### Computed density, mean nearest-neighbour distance and band gap for crystals of space group P-43m that contain phosphorus

For 8 crystals of space group P-43m that contain phosphorus, the table lists density, mean nearest-neighbour distance and band gap. These are calculated values, obtained with PBE+D4 in CP2K. The mean atomic masses come straight from the chemical formulae rather than from the calculations.

```
crystal    density (g/cm³)  mean atomic mass (u)  mean nearest-neighbour distance (Å)  band gap (eV)
BaNaIn3P4            3.968                    70                                2.674           0.00
NaSrIn3P4            3.851                    64                                2.664           0.34
NaCaIn3P4            3.714                    59                                2.655           0.59
Ga4AsP3              4.448                    56                                2.376           1.25
Al3GaP4              2.814                    34                                2.359           1.67
AlGa3P4              3.699                    45                                2.355           1.64
B4Sb3P               5.678                    55                                2.103           0.87
B4SbP3               4.175                    32                                2.008           0.94
```

BaNaIn3P4 has the largest mean nearest-neighbour distance in the table, at 2.674 Å, and B4SbP3 the smallest, at 2.008 Å. Broadly, the larger the mean nearest-neighbour distance, the higher the mean atomic mass, though the rule is not strict. The trend breaks down for Al3GaP4 and B4Sb3P. Although Al3GaP4 has the larger mean nearest-neighbour distance of the two (2.359 Å and 2.103 Å), its mean atomic mass is lower than that of B4Sb3P (34 u and 55 u). Ga4AsP3 and Al3GaP4 have almost the same mean nearest-neighbour distance (2.376 Å and 2.359 Å), but their mean atomic mass differs clearly (56 u against 34 u).

The band gaps from PBE+D4 are typically on the low side compared with measurements.